**Calculated minimum optical phonon frequency, mean nearest-neighbour distance and formation energy of crystals of space group Pmm2 that contain nitrogen**

Below, 11 crystals of space group Pmm2 that contain nitrogen are listed together with their minimum optical phonon frequency, mean nearest-neighbour distance and formation energy. All values were computed in UPET with PET-OMat-S.

| crystal | min. optical phonon at Γ (cm⁻¹) | mean nearest-neighbour distance (Å) | formation energy (eV/atom) |
|---|---|---|---|
| In2B2AsN3 | −334 | 1.8636 | 0.087 |
| Al3Ga3As2N4 | 68 | 2.0465 | −0.515 |
| TaCrN2 | 204 | 2.1309 | −0.815 |
| TaMoN2 | 172 | 2.2080 | −0.825 |
| TaWN2 | 142 | 2.2138 | −0.725 |
| NbWCN | 198 | 2.2143 | −0.609 |
| YAlIn2N4 | −256 | 2.2373 | −0.474 |
| TaNb5N6 | 143 | 2.2374 | −1.158 |
| GaInSbN | 58 | 2.2410 | 0.103 |
| Zr3HfC2N2 | 121 | 2.2963 | −1.430 |
| AlGa3Sb3N | −43 | 2.4415 | −0.005 |

With 0.103 eV/atom, GaInSbN has the highest formation energy of all entries, whereas the formation energy of Zr3HfC2N2, −1.430 eV/atom, is the lowest. A higher minimum optical phonon frequency is, for most entries, accompanied by a lower formation energy. NbWCN and Zr3HfC2N2 run counter to this tendency. With 198 cm⁻¹, NbWCN has a higher minimum optical phonon frequency than Zr3HfC2N2 with 121 cm⁻¹, but a higher formation energy: −0.609 eV/atom compared with −1.430 eV/atom. The comparison of TaCrN2 with TaNb5N6 also departs from the trend. Although the minimum optical phonon frequency of TaCrN2 is higher (204 cm⁻¹ compared with 143 cm⁻¹), its formation energy of −0.815 eV/atom is higher than the −1.158 eV/atom found for TaNb5N6. For the crystals that contain indium, 3 in number, the formation energy averages −0.095 eV/atom. The others average −0.760 eV/atom. Along the series TaCrN2 −0.815 eV/atom, TaMoN2 −0.825 eV/atom, TaWN2 −0.725 eV/atom, which descends one group of the periodic table, the formation energy shows no steady trend.

Where the table gives a negative phonon frequency, the frequency is imaginary. The corresponding structure is therefore not stable in this form.